## Films that contain cadmium: ionisation energy, mean nearest-neighbour distance and surface energy

This data set holds 9 films that contain cadmium with their ionisation energy, mean nearest-neighbour distance and surface energy, all calculated with PBE using VASP.

| crystal | crystal structure | film | ionisation energy (eV) | mean nearest-neighbour distance (Å) | surface energy (J/m²) |
|---|---|---|---|---|---|
| CaCdF4(100) | Pmmn | 7.8 Å | 7.055 | 2.3042 | 0.53 |
| Mg2ZnCdS4(11-20) | P3m1 | 6.0 Å | 6.171 | 2.3829 | 0.46 |
| CdS(110) | zinc blende | 4.2 Å | 6.012 | 2.4814 | 0.28 |
| MgCd2Te2Se(11-20) | P3m1 | 9.1 Å | 5.608 | 2.6931 | 0.23 |
| CdTe(11-20) | wurtzite | 4.7 Å | 5.583 | 2.7849 | 0.15 |
| ZnCd3HgTe5(11-20) | R3m | 4.6 Å | 5.357 | 2.7346 | 0.14 |
| CdPbTe2(100) | Pmn2_1 | 9.1 Å | 5.088 | 2.9979 | 0.15 |
| CdSnTe3(11-20) | R3m | 4.4 Å | 5.040 | 2.8627 | 0.01 |
| BaCdSbF(100) | P4/nmm | 4.6 Å | 3.691 | 2.6885 | 0.43 |

At the two ends of the range of surface energy stood CaCdF4(100) with 0.53 J/m² and CdSnTe3(11-20) with 0.01 J/m². A larger mean nearest-neighbour distance tended to go with a lower surface energy in this table.

An example that did not follow was CdPbTe2(100) against ZnCd3HgTe5(11-20). The mean nearest-neighbour distance was 2.9979 Å for CdPbTe2(100) and 2.7346 Å for ZnCd3HgTe5(11-20), yet the surface energy of CdPbTe2(100) (0.15 J/m²) was higher than that of ZnCd3HgTe5(11-20) (0.14 J/m²). The 5 crystals that contain tellurium had a mean surface energy of 0.14 J/m², the others one of 0.43 J/m².